For 10 crystals of space group Cm that contain oxygen, the table gives the minimum optical phonon frequency, maximum zone-centre phonon frequency without LO shift and Young's modulus. These are calculated values, obtained with SevenNet-0 in SevenNet.

| crystal | min. optical phonon at Γ (cm⁻¹) | max. phonon at Γ, no LO shift (cm⁻¹) | Young's modulus (GPa) |
|---|---|---|---|
| ZrHfGe2O8 | 79.48 | 886.6 | 109.07 |
| MgGeO3 | 90.13 | 769.1 | 116.70 |
| LaLu5Al2O12 | 63.75 | 730.2 | 156.67 |
| In2Cd3GeO8 | 46.94 | 685.2 | 75.80 |
| Zn2Al3InO8 | 94.21 | 674.1 | 166.97 |
| YSc2InO6 | 52.55 | 645.1 | 84.48 |
| In2Cd3SnO8 | 47.91 | 625.5 | 69.36 |
| Mg5SnO6 | 79.03 | 611.4 | 88.40 |
| MgZn2CdO4 | 73.84 | 523.6 | 91.57 |
| NaCo5O3F5 | 67.06 | 513.1 | 57.52 |

Crystals with a higher Young's modulus tend to have a higher minimum optical phonon frequency as well, though the trend has exceptions. Compare LaLu5Al2O12 with Mg5SnO6. The Young's modulus is 156.67 GPa for LaLu5Al2O12 and 88.40 GPa for Mg5SnO6, so LaLu5Al2O12 has the higher Young's modulus. Even so, its minimum optical phonon frequency is lower: 63.75 cm⁻¹ against 79.03 cm⁻¹. The same kind of exception appears for In2Cd3GeO8 and NaCo5O3F5. The Young's modulus of In2Cd3GeO8 is higher (75.80 GPa against 57.52 GPa for NaCo5O3F5), and still its minimum optical phonon frequency is lower, with 46.94 cm⁻¹ compared with 67.06 cm⁻¹. The highest Young's modulus in the table belongs to Zn2Al3InO8, at 166.97 GPa. At the other end, NaCo5O3F5 has the lowest Young's modulus, at 57.52 GPa. Whether a crystal in this list can be made is a separate question that such calculations do not answer, and some exist only on paper.